## Computed maximum shift of a host atom, outward shift of the neighbours and gap between filled and empty levels of point defects in crystals that contain hafnium

For 6 point defects in crystals that contain hafnium, the table gives the maximum shift of a host atom, outward shift of the neighbours and gap between filled and empty levels as calculated with r2SCAN. The calculations were run in VASP 6.6.1.

```json
[
  {"crystal": "HfSn3O8", "crystal structure": "Pmmm", "defect": "Sn vacancy (site 3 of 3), cell of 23 atoms", "max. shift of a host atom (Å)": 0.2, "mean outward shift of neighbours (Å)": 0.117, "gap between filled and empty levels (eV)": 0.000},
  {"crystal": "HfPdSi", "crystal structure": "Pnma", "defect": "Pd-on-Si antisite, cell of 24 atoms", "max. shift of a host atom (Å)": 0.2, "mean outward shift of neighbours (Å)": 0.047, "gap between filled and empty levels (eV)": 0.000},
  {"crystal": "ZrHf3O8", "crystal structure": "P-42m", "defect": "Hf vacancy (site 1 of 2), cell of 23 atoms", "max. shift of a host atom (Å)": 0.3, "mean outward shift of neighbours (Å)": 0.026, "gap between filled and empty levels (eV)": 1.011},
  {"crystal": "HfGe2SnO8", "crystal structure": "Cmm2", "defect": "O vacancy (site 2 of 4), cell of 23 atoms", "max. shift of a host atom (Å)": 0.5, "mean outward shift of neighbours (Å)": -0.038, "gap between filled and empty levels (eV)": 1.545},
  {"crystal": "SrHfCu10", "crystal structure": "P6/mmm", "defect": "Cu vacancy (site 1 of 3), cell of 35 atoms", "max. shift of a host atom (Å)": 0.1, "mean outward shift of neighbours (Å)": -0.111, "gap between filled and empty levels (eV)": 0.000},
  {"crystal": "HfSiC2", "crystal structure": "P3m1", "defect": "Si-on-Hf antisite (site 2 of 3), cell of 36 atoms", "max. shift of a host atom (Å)": 0.3, "mean outward shift of neighbours (Å)": -0.199, "gap between filled and empty levels (eV)": 1.158}
]
```

Crystals with a larger maximum shift of a host atom mostly have a larger gap between filled and empty levels as well.